The 20 crystals of space group P6_3/mmc below are listed with their density, mean nearest-neighbour distance and minimum direct gap, computed by PBEsol in SIESTA 5.4.2.

| crystal | density (g/cm³) | mean nearest-neighbour distance (Å) | minimum direct gap (eV) |
|---|---|---|---|
| K3As | 2.2 | 3.335 | 0.255 |
| Na3Sb | 2.7 | 3.110 | 0.481 |
| Li3Bi | 4.6 | 2.760 | 0.806 |
| InAgO2 | 7.1 | 2.106 | 0.902 |
| KTaO2 | 8.5 | 2.257 | 1.027 |
| PbS | 6.2 | 2.877 | 1.338 |
| SrLiP | 3.2 | 2.748 | 1.417 |
| AgBiO2 | 7.8 | 2.140 | 1.578 |
| GaBiO3 | 7.9 | 2.031 | 1.670 |
| WN2 | 12.3 | 1.641 | 1.778 |
| Li3Sb | 3.0 | 2.695 | 1.784 |
| AlAuO2 | 9.5 | 1.974 | 1.895 |
| LiO | 2.3 | 1.801 | 1.981 |
| ScAuO2 | 8.3 | 2.065 | 2.058 |
| SnClF | 3.0 | 2.446 | 2.369 |
| YCuO2 | 5.0 | 1.931 | 2.667 |
| YAuO2 | 8.1 | 2.087 | 2.704 |
| YAgO2 | 5.8 | 2.108 | 2.714 |
| YAlO3 | 4.6 | 1.938 | 3.878 |
| SiO2 | 1.9 | 1.618 | 6.058 |

The minimum direct gap is largest for SiO2 and smallest for K3As, at 6.058 eV and 0.255 eV respectively. A larger minimum direct gap mostly goes with a smaller mean nearest-neighbour distance in these crystals. Counter to this, YAgO2 combines a larger minimum direct gap than WN2 (2.714 eV against 1.778 eV) with a larger mean nearest-neighbour distance (2.108 Å against 1.641 Å). The minimum direct gap shows no steady trend down the group: YCuO2 2.667 eV, YAgO2 2.714 eV, YAuO2 2.704 eV.